Computed change in volume per atom and distance to the site's neighbours of point defects in crystals that contain arsenic

The table lists the change in volume per atom and distance to the site's neighbours of 11 point defects in crystals that contain arsenic, calculated at the PET-OMat-S+D3(BJ) level with UPET.

| crystal | crystal structure | defect | change in volume (%) | mean distance to neighbours (Å) |
|---|---|---|---|---|
| KHgAs | P6_3/mmc | 25% Sn | 4.807 | 2.78 |
| Al2Ga2InAs5 | R3m | 25% Sn | 3.246 | 2.71 |
| Zn2Sn2SbAs3 | C2 | Hg-doped, cell of 32 atoms | 1.531 | 2.66 |
| RuAs2 | Pnnm | Ir-doped, cell of 24 atoms | 0.234 | 2.49 |
| AlGa5As6 | P3m1 | Zn-doped, cell of 36 atoms | -0.181 | 2.44 |
| AlGa2As3 | Pm | Si-doped, cell of 24 atoms | -0.337 | 2.38 |
| AlGaIn2SbAs3 | Pm | Zn-doped, cell of 32 atoms | -0.468 | 2.50 |
| Al2In3As3P2 | R3m | Ge-doped, cell of 30 atoms | -1.286 | 2.41 |
| InAs | wurtzite | Mn-doped, cell of 36 atoms | -1.306 | 2.49 |
| AlIn3As2P2 | Pmm2 | N-doped, cell of 32 atoms | -2.837 | 2.23 |
| Ga2AsP | Pmn2_1 | C-doped, cell of 32 atoms | -3.133 | 2.02 |

In general, the distance to the site's neighbours is larger where the change in volume per atom is larger, although the relation is not strict. This tendency is not without exceptions. Although Si-doped AlGa2As3 has the larger change in volume per atom (-0.337 % against -1.306 % for Mn-doped InAs), its distance to the site's neighbours of 2.38 Å is smaller than that of Mn-doped InAs, 2.49 Å. For the 3 entries that contain phosphorus, the mean change in volume per atom amounts to -2.419 %, as against 0.941 % for the rest.